**Formation energy, minimum direct gap, mean nearest-neighbour distance and density calculated for crystals that contain arsenic**

For 11 crystals that contain arsenic, we calculated the formation energy, minimum direct gap, mean nearest-neighbour distance and density with SCAN, using GPAW. The results are collected in the table below.

| crystal | structure | formation energy (eV/atom) | minimum direct gap (eV) | mean nearest-neighbour distance (Å) | density (g/cm³) |
|---|---|---|---|---|---|
| B2SbAs | P-4m2 | 0.20 | 1.1 | 2.143 | 5.76 |
| GaAs | wurtzite | -0.37 | 0.7 | 2.453 | 5.26 |
| Mg2CdAs2 | P-3m1 | -0.46 | 0.8 | 2.687 | 4.71 |
| Al3InSb2As2 | Pmm2 | -0.33 | 0.7 | 2.556 | 4.51 |
| Al3BSb2As2 | Pmm2 | -0.09 | 0.3 | 2.420 | 4.34 |
| Al2Ga2As3P | P-4m2 | -0.52 | 1.5 | 2.427 | 4.20 |
| KSr2AsI2 | P-6m2 | -1.65 | 1.3 | 3.308 | 3.94 |
| SrMg2As2 | P-3m1 | -1.12 | 2.2 | 2.779 | 3.80 |
| NaSrAs | half-Heusler | -1.00 | 1.9 | 3.115 | 3.31 |
| Al3As2P | I-4m2 | -0.65 | 2.2 | 2.418 | 3.29 |
| Li3As | P6_3/mmc | -0.80 | 2.3 | 2.547 | 2.48 |

Among these crystals, Li3As has the largest minimum direct gap, 2.3 eV, and Al3BSb2As2 the smallest, 0.3 eV. As a rule, though not without exceptions, the crystals with the larger minimum direct gaps show the lower densities. Compared with Al3BSb2As2, B2SbAs has a larger minimum direct gap (1.1 eV versus 0.3 eV) but a density that is higher (5.76 g/cm³ versus 4.34 g/cm³), contrary to the general tendency. The 3 crystals that contain antimony have a mean minimum direct gap of 0.7 eV, the others one of 1.6 eV.